We look at 9 crystals that contain platinum in this table. The elastic constant C44, effective hole mass, elastic constant C12 and effective electron mass were calculated with r2SCAN, using VASP.

| crystal | structure | C44 (GPa) | hole mass (mₑ) | C12 (GPa) | electron mass (mₑ) |
|---|---|---|---|---|---|
| ScPtSb | half-Heusler | 68.5 | 0.208 | 91 | 1.11 |
| ZrPtGe | half-Heusler | 79.9 | 0.362 | 125 | 1.11 |
| HfPtSi | half-Heusler | 90.4 | 0.401 | 140 | 1.06 |
| HfPtGe | half-Heusler | 86.4 | 0.307 | 135 | 1.00 |
| Rb2PtCl6 | Fm-3m | 10.9 | 2.756 | 11 | 0.74 |
| K2PtCl6 | Fm-3m | 11.7 | 2.471 | 13 | 0.66 |
| PtP2 | Pa-3 | 105.4 | 0.224 | 70 | 0.23 |
| YPtSb | half-Heusler | 53.1 | 0.093 | 73 | 0.05 |
| LaPtSb | half-Heusler | 17.7 | 0.069 | 58 | 0.03 |

In most cases a higher elastic constant C44 goes with a higher elastic constant C12. PtP2 and ZrPtGe break the pattern. PtP2 has the higher elastic constant C44, at 105.4 GPa against 79.9 GPa. Its elastic constant C12, 70 GPa, is lower than the 125 GPa of ZrPtGe. Here is a group series: ScPtSb 68.5 GPa, YPtSb 53.1 GPa, LaPtSb 17.7 GPa. Only one element is swapped, each time for the next one down. The elastic constant C44 decreases at each step.